## Computed mean nearest-neighbour distance and surface energy for a set of films with (001) faces

This entry collects mean nearest-neighbour distance and surface energy for 12 films with (001) faces. The values come from PET-OMat-S calculations carried out in UPET 0.3.1.

| crystal | crystal structure | film | mean nearest-neighbour distance (Å) | surface energy (J/m²) |
|---|---|---|---|---|
| Co2MoB4(001) | Immm | 18.6 Å | 1.9349 | 2.281 |
| FeCo(001) | Imma | 7.9 Å | 2.4140 | 2.274 |
| CoSi(001) | P2_13 | 6.6 Å | 2.2985 | 1.909 |
| BaSn(001) | Cmcm | 9.5 Å | 3.3068 | 0.465 |
| Ni2Cu3(001) | C2/m | 3.9 Å | 2.4237 | 2.389 |
| TiCu(001) | P4/nmm | 11.7 Å | 2.5859 | 2.377 |
| Ti2N(001) | rutile | 7.5 Å | 2.0067 | 2.554 |
| VO2(001) | rutile | 4.3 Å | 1.8247 | 1.670 |
| ThN(001) | rock salt | 15.4 Å | 2.4970 | 0.949 |
| Al3Ag(001) | C2/m | 4.8 Å | 2.6650 | 0.704 |
| Sc2AlAs3(001) | Immm | 11.5 Å | 2.6149 | 1.008 |
| ReTe2(001) | Pa-3 | 9.8 Å | 2.6484 | 0.445 |

BaSn(001) has the largest mean nearest-neighbour distance in the table, at 3.3068 Å, while VO2(001) has the smallest, at 1.8247 Å. Where the mean nearest-neighbour distance is larger, the surface energy is usually lower, although the relation is not strict. Ni2Cu3(001) and VO2(001) run against this trend. The mean nearest-neighbour distance of Ni2Cu3(001) is larger (2.4237 Å versus 1.8247 Å), while its surface energy is higher (2.389 J/m² versus 1.670 J/m²). TiCu(001) and CoSi(001) also run against the trend: TiCu(001) has the larger mean nearest-neighbour distance (2.5859 Å against 2.2985 Å), yet its surface energy of 2.377 J/m² is higher than that of CoSi(001) (1.909 J/m²). A similar mean nearest-neighbour distance does not guarantee a similar surface energy: TiCu(001) and Sc2AlAs3(001) have a mean nearest-neighbour distance of 2.5859 Å and 2.6149 Å, but a surface energy of 2.377 J/m² and 1.008 J/m².